Effective hole mass, Young's modulus and Poisson's ratio across crystals that contain gallium

The table lists the effective hole mass, Young's modulus and Poisson's ratio of 16 crystals that contain gallium, calculated with r2SCAN+D3(BJ) in the unnamed plane-wave code.

```
crystal             hole mass (mₑ)  Young's modulus (GPa)  Poisson's ratio
Ga4AsP3 (Cm)                 0.207                  138.1            0.234
ScZn2Ga3O8 (R-3m)            1.484                  213.7            0.312
Ga4TeSe2S (Cm)               0.352                   46.6            0.239
ScGaAu2S4 (P-3m1)            0.645                   60.7            0.371
Ga2SeS (Cm)                  0.403                   51.5            0.240
Ga4Te2SeS (Cm)               0.331                   41.4            0.253
Ga4Se3S (Cm)                 0.369                   50.3            0.237
Ga2TeSe (R3m)                0.300                   45.1            0.231
Sc3Zn2GaO8 (R-3m)            1.261                  203.8            0.305
Ga4SeS3 (Cm)                 0.446                   54.0            0.236
ScZnGaO4 (Imma)              1.330                  205.4            0.310
ScGaIn2O6 (R3)               1.988                  206.9            0.321
AlGaInN3 (Cc)                0.510                  247.3            0.277
Ga4TeSe2S (P3m1)             0.278                   48.4            0.237
Ca6GaN5 (P6_3/mcm)           2.352                   94.0            0.308
Ga2TeSe (P-6m2)              0.228                   45.0            0.232
```

The largest effective hole mass in the table belongs to Ca6GaN5 (2.352 mₑ). The smallest belongs to Ga4AsP3 (0.207 mₑ). Poisson's ratio and effective hole mass broadly go together in this set, with a higher Poisson's ratio usually matched by a larger effective hole mass. ScGaAu2S4 and Ca6GaN5 run against this tendency. The Poisson's ratio of ScGaAu2S4 is higher (0.371 against 0.308), yet its effective hole mass is smaller (0.645 mₑ against 2.352 mₑ). The comparison of Ga4Te2SeS with Ga4SeS3 yields a further exception. Of the two, Ga4Te2SeS has the higher Poisson's ratio, 0.253 as opposed to 0.236. Its effective hole mass, however, is smaller: 0.331 mₑ for Ga4Te2SeS against 0.446 mₑ for Ga4SeS3. For the 4 crystals that contain oxygen, the effective hole mass averages 1.516 mₑ. The remaining crystals average 0.535 mₑ.

Calculations of this kind do not establish whether all of these crystals can be made, and some of them exist only on paper.